Using r2SCAN in VASP 6.6.1, we calculated the mean nearest-neighbour distance and formation energy of 12 crystals of space group R3m, and the results are collected in the table below. It is worth remembering that such calculations say nothing about whether every one of these crystals can be synthesised. Some are known only as predictions.

```json
[
  {"crystal": "Ta2Si3Ge3C2", "mean nearest-neighbour distance (Å)": 2.1415, "formation energy (eV/atom)": 0.417},
  {"crystal": "Si3Ge3PbC", "mean nearest-neighbour distance (Å)": 2.1999, "formation energy (eV/atom)": 0.381},
  {"crystal": "Tl3Se3N", "mean nearest-neighbour distance (Å)": 2.4618, "formation energy (eV/atom)": 0.050},
  {"crystal": "Si7Ge", "mean nearest-neighbour distance (Å)": 2.3584, "formation energy (eV/atom)": 0.005},
  {"crystal": "AlGa3Sb3P", "mean nearest-neighbour distance (Å)": 2.5119, "formation energy (eV/atom)": -0.267},
  {"crystal": "Ga4In3Sb2As5", "mean nearest-neighbour distance (Å)": 2.5551, "formation energy (eV/atom)": -0.312},
  {"crystal": "GaIn6As6P", "mean nearest-neighbour distance (Å)": 2.5894, "formation energy (eV/atom)": -0.372},
  {"crystal": "Al2In2AsP3", "mean nearest-neighbour distance (Å)": 2.4419, "formation energy (eV/atom)": -0.511},
  {"crystal": "Cd5Te3Se2", "mean nearest-neighbour distance (Å)": 2.7313, "formation energy (eV/atom)": -0.620},
  {"crystal": "TaCu3Se3S", "mean nearest-neighbour distance (Å)": 2.3641, "formation energy (eV/atom)": -0.638},
  {"crystal": "ZrTiWC2", "mean nearest-neighbour distance (Å)": 2.1662, "formation energy (eV/atom)": -0.685},
  {"crystal": "Sc4GaN5", "mean nearest-neighbour distance (Å)": 2.0607, "formation energy (eV/atom)": -1.586}
]
```

For formation energy, Ta2Si3Ge3C2 sits at the upper end of the table with 0.417 eV/atom and Sc4GaN5 at the lower end with -1.586 eV/atom. As far as this table goes, the formation energy and the mean nearest-neighbour distance seem to be unrelated. A mean formation energy of 0.268 eV/atom for the 3 crystals that contain germanium compares with -0.549 eV/atom for all the others.